### Table of Young's modulus, density and bulk modulus for crystals of space group C2

The Young's modulus, density and bulk modulus given here for 12 crystals of space group C2 are results of MACE-MPA-0 calculations carried out with MACE 0.3.16.

| crystal | Young's modulus (GPa) | density (g/cm³) | bulk modulus (GPa) |
|---|---|---|---|
| Ta2NbSi4Ge2 | 334 | 8.74 | 221 |
| Ta3NbGa4O16 | 202 | 7.35 | 182 |
| TiNbSi2Ge2 | 275 | 6.19 | 173 |
| Ge3Sn3N8 | 149 | 6.03 | 145 |
| LuScGe2O7 | 137 | 5.45 | 140 |
| Si3Ge5Sn2C10 | 257 | 5.34 | 175 |
| Al2In6Sb5As3 | 51 | 5.12 | 45 |
| Al2B3As5 | 107 | 4.42 | 83 |
| SnC3O8 | 131 | 3.95 | 80 |
| GeC3O8 | 152 | 3.48 | 71 |
| WSi3O8 | 32 | 3.14 | 14 |
| SiC3O8 | 183 | 2.91 | 79 |

A density of 8.74 g/cm³ is calculated for Ta2NbSi4Ge2, the highest value in the table. The lowest, 2.91 g/cm³, belongs to SiC3O8. The density mostly increases along with the bulk modulus. This does not hold for Si3Ge5Sn2C10 and Ge3Sn3N8. The bulk modulus of Si3Ge5Sn2C10 is higher, 175 GPa against 145 GPa, while its density is lower, 5.34 g/cm³ against 6.03 g/cm³. The 3 crystals that contain niobium have a mean density of 7.43 g/cm³, the others one of 4.43 g/cm³.